### Calculated Young's modulus and band gap for crystals that contain barium

Calculated Young's modulus and band gap of 13 crystals that contain barium (PBE, SIESTA).

| crystal | structure | Young's modulus (GPa) | band gap (eV) |
|---|---|---|---|
| BaCa3 | Fm-3m | 22 | 0.000 |
| BaHgO2 | R-3m | 24 | 2.192 |
| BaSr3 | Fm-3m | 27 | 0.000 |
| BaTe | rock salt | 45 | 2.178 |
| BaInAs | P3m1 | 45 | 0.888 |
| Ba4SeS3 | Pm-3m | 61 | 2.374 |
| BaS | rock salt | 64 | 2.390 |
| Ba2LaNbO6 | Fm-3m | 115 | 2.965 |
| BaPdO2 | P4/mmm | 132 | 0.000 |
| Ba2TaSnO6 | Fm-3m | 163 | 0.000 |
| BaSrMgWO6 | F-43m | 204 | 2.789 |
| Ba2LuNbO6 | Fm-3m | 214 | 2.913 |
| BaTaO3 | cubic perovskite | 237 | 0.000 |

Young's modulus and band gap show no clear relation in this table. BaTaO3 has the highest Young's modulus (237 GPa), BaCa3 the lowest Young's modulus (22 GPa).